### Survey of electron affinity and ionisation energy across films with (100) faces

Calculations with AM05 in SIESTA give the electron affinity and ionisation energy of 8 films with (100) faces. The table collects the results. Before these calculations, all structures were relaxed with r2SCAN.

\begin{tabular}{lrrrr}
\hline
crystal & crystal structure & film & electron affinity (eV) & ionisation energy (eV) \\
\hline
YAl2N3(100) & P2\_1/m & 16.7 Å & 2.255 & 2.305 \\
BaZn2P2(100) & I4/mmm & 5.9 Å & 3.437 & 3.541 \\
Sc3InN4(100) & I4/mmm & 11.3 Å & 2.533 & 3.697 \\
GaIn2Sb3(100) & Imm2 & 9.0 Å & 3.635 & 4.428 \\
Si3Sn(100) & C2/m & 9.9 Å, H-capped & 3.599 & 4.556 \\
Al4GaSb5(100) & Imm2 & 8.7 Å & 3.835 & 4.636 \\
In2CuAsSe2(100) & I-4m2 & 4.2 Å & 4.084 & 4.711 \\
GeSnO4(100) & I-4m2 & 5.8 Å & 4.955 & 6.131 \\
\hline
\end{tabular}

A trend is visible. Crystals with a larger electron affinity mostly show a higher ionisation energy. Compare BaZn2P2(100) and Sc3InN4(100). The electron affinity of BaZn2P2(100) is larger, at 3.437 eV against 2.533 eV. Yet its ionisation energy is lower: 3.541 eV against 3.697 eV. The ionisation energy reaches its maximum for GeSnO4(100) and its minimum for YAl2N3(100). The two values are 6.131 eV and 2.305 eV.